### Comparing films that contain tellurium by density of states near the Fermi level and work function

The table below lists the density of states near the Fermi level and work function of 10 films that contain tellurium. All values were calculated with LDA in GPAW. The crystal structures used here were relaxed beforehand with PBEsol.

```
crystal,crystal structure,film,DOS within 0.2 eV of the Fermi level (states/eV per atom),work function (eV)
GaIn2Te3(110),–,"13 Å, Ga at the surface",0.46,4.74
PdTe2(10-10),CdI2 type,17.5 Å,0.46,5.05
Pd3Te4Se2(10-10),–,"10 Å, Se at the surface",0.41,5.48
InTe(110),–,"13 Å, In at the surface",0.50,4.60
CdSnTe2(001),–,"13 Å, Cd at the surface",0.33,4.97
MnTe(11-20),wurtzite,8.9 Å,0.58,4.81
PtTeSe(11-20),P3m1,5.9 Å,0.37,5.40
NiTe2(10-11),CdI2 type,11.1 Å,0.52,5.11
HfGeTe(100),–,"10 Å, Ge at the surface",0.33,4.61
PtTe(11-20),R-3m,6.0 Å,0.69,4.84
```

The values in the table do not show any clear tendency linking the density of states near the Fermi level with the work function.